Calculated band gap, electron affinity and ionisation energy for sheets that contain tellurium

Below are the band gap, electron affinity and ionisation energy of 9 sheets that contain tellurium. The calculations used PBEsol+D3 as implemented in SIESTA. Before the calculations, each structure was relaxed using PBE+D3(BJ).

| crystal | form | band gap (eV) | electron affinity (eV) | ionisation energy (eV) |
|---|---|---|---|---|
| BiSbTeSe2 | 3 layers | 0.441 | 4.90 | 5.3 |
| Bi2Sb2Te3Se3 | single layer | 0.745 | 4.58 | 5.3 |
| BiSb3Te4Se2 | single layer | 0.739 | 4.35 | 5.1 |
| In2Te5 | 2 layers | 0.854 | 4.02 | 4.9 |
| BiSbTe3 | 2 layers | 0.476 | 4.36 | 4.8 |
| BiSb5Te6Se3 | 2 layers | 0.419 | 4.40 | 4.8 |
| BiSb3Te6 | 2 layers | 0.448 | 4.33 | 4.8 |
| As2Te3 | 4 layers | 0.443 | 4.29 | 4.7 |
| GaTe | 3 layers | 0.662 | 4.00 | 4.7 |

Of all entries, BiSbTeSe2 has the largest electron affinity (4.90 eV) and GaTe the smallest electron affinity (4.00 eV). Crystals with a higher ionisation energy mostly have a larger electron affinity as well. The tendency does not hold for BiSb3Te4Se2 and BiSb5Te6Se3. Although BiSb3Te4Se2 has a higher ionisation energy (5.1 eV against 4.8 eV), its electron affinity of 4.35 eV is smaller than the 4.40 eV of BiSb5Te6Se3. Averaged over the 6 crystals that contain antimony, the electron affinity is 4.49 eV. For the rest it is 4.10 eV.